# Computed band gap and mean nearest-neighbour distance of crystals that contain oxygen

We calculated the band gap and mean nearest-neighbour distance of 12 crystals that contain oxygen. The method was HSE12s, and the program was the unnamed code. The results fill the table below. The mean atomic mass is bookkeeping. It follows from the formula of each crystal.

| crystal | band gap (eV) | mean atomic mass (u) | mean nearest-neighbour distance (Å) |
|---|---|---|---|
| SrCu2O3 (Cmmm) | 0.00 | 44 | 2.003 |
| BaYFe2O5 (P4/mmm) | 0.00 | 46 | 2.119 |
| SrYFe2O5 (P4/mmm) | 0.00 | 41 | 2.097 |
| CaYFe2O5 (P4/mmm) | 0.00 | 36 | 2.083 |
| SrCd2O3 (Cmmm) | 1.05 | 60 | 2.221 |
| BaZn3O4 (Cmmm) | 1.95 | 50 | 2.084 |
| Ca4As2O (I4/mmm) | 1.97 | 47 | 2.572 |
| SrZn2O3 (Cmmm) | 2.04 | 44 | 2.042 |
| Al4CN2O (I-42m) | 3.09 | 20 | 1.898 |
| Ti3SnO8 (Immm) | 3.83 | 33 | 1.945 |
| TiSnO4 (I4_1md) | 3.91 | 38 | 1.956 |
| TiSn3O8 (Immm) | 4.36 | 44 | 1.986 |

Sort the crystals by mean nearest-neighbour distance, and the mean atomic mass mostly climbs along with it. The tendency does not hold for CaYFe2O5 and TiSn3O8. With 2.083 Å against 1.986 Å, CaYFe2O5 has the larger mean nearest-neighbour distance, but with 36 u against 44 u, its mean atomic mass is lower. The mean nearest-neighbour distance ranges from 1.898 Å for Al4CN2O up to 2.572 Å for Ca4As2O. Look at CaYFe2O5 2.083 Å, SrYFe2O5 2.097 Å, BaYFe2O5 2.119 Å. Only one element changes, down a single group, and the mean nearest-neighbour distance goes up every time. One caution applies. Some of these crystals exist only on paper, and calculations like these do not reveal which ones can be made.